The minimum optical phonon frequency and minimum direct gap of 14 crystals that contain sodium appear in the table that follows. They come from calculations with r2SCAN, carried out in GPAW.

```
crystal,structure,min. optical phonon at Γ (cm⁻¹),minimum direct gap (eV)
NaGaS2,I4/mcm,70.3,3.16
Na2AgI3,P-3m1,38.1,3.14
KNa2PS4,I-42m,70.3,2.95
NaAlTe2,I-42d,40.1,2.86
Na2Te,antifluorite,141.5,2.66
NaBeSb,P6_3/mmc,49.8,1.94
NaAlCd2Te4,I-42m,34.9,1.67
Na2CdSnSe3S,Cm,43.7,1.48
Na3P,Fm-3m,116.8,1.28
NaInTe2,I4/mcm,34.7,1.17
NaLi5Bi2,P3m1,39.5,1.04
NaGaTe2,I4/mcm,62.7,0.69
NaCdSb,Pnma,40.3,0.44
NaYAsBr,P4/mmm,70.7,0.23
```

No crystal in the table exceeds the minimum optical phonon frequency of Na2Te, which is 141.5 cm⁻¹, and none falls below that of NaInTe2, which is 34.7 cm⁻¹. The minimum optical phonon frequency does not follow the minimum direct gap in any obvious way here.